The effective electron mass and effective hole mass of 11 crystals that contain sulfur were calculated with VASP 6.6.1 at the r2SCAN level and are collected in the table. All structures were relaxed with PBE before these calculations. The mean atomic mass is not a calculated result but follows from the formula.

```
crystal      structure  mean atomic mass (u)  electron mass (mₑ)  hole mass (mₑ)
NaCrS2            C2/m                  34.8                 0.7           0.733
AlGaS3             R32                  38.6                 0.5           0.627
AlGaIn2S6           R3                  51.9                 0.1           0.698
GaCuSeS             Cc                  61.1                 0.1           0.306
Zn4HgS5            R3m                  62.2                 0.2           0.538
Zn3PbS4            R3m                  66.4                 0.7           0.973
Zn4TeSeS2           P1                  66.5                 0.2           0.313
AgSbS2            C2/c                  73.4                 0.6           1.237
Mg2Cd6Se5S3         Cm                  75.9                 0.1           0.417
ZnCd3Se2S2          Pm                  78.1                 0.1           0.333
Cd2TeS           P-4m2                  96.1                 0.1           0.240
```

The effective hole mass generally follows the effective electron mass: where one is larger, the other is usually larger. Not every pair fits. Zn4TeSeS2 has an effective electron mass of 0.2 mₑ and AlGaIn2S6 one of 0.1 mₑ, yet the effective hole mass of Zn4TeSeS2 (0.313 mₑ) is smaller than that of AlGaIn2S6 (0.698 mₑ). At the top end, AgSbS2 reaches an effective hole mass of 1.237 mₑ, and at the bottom end Cd2TeS has 0.240 mₑ.

Whether each of these crystals can actually be made is not something these calculations show. Some exist only on paper.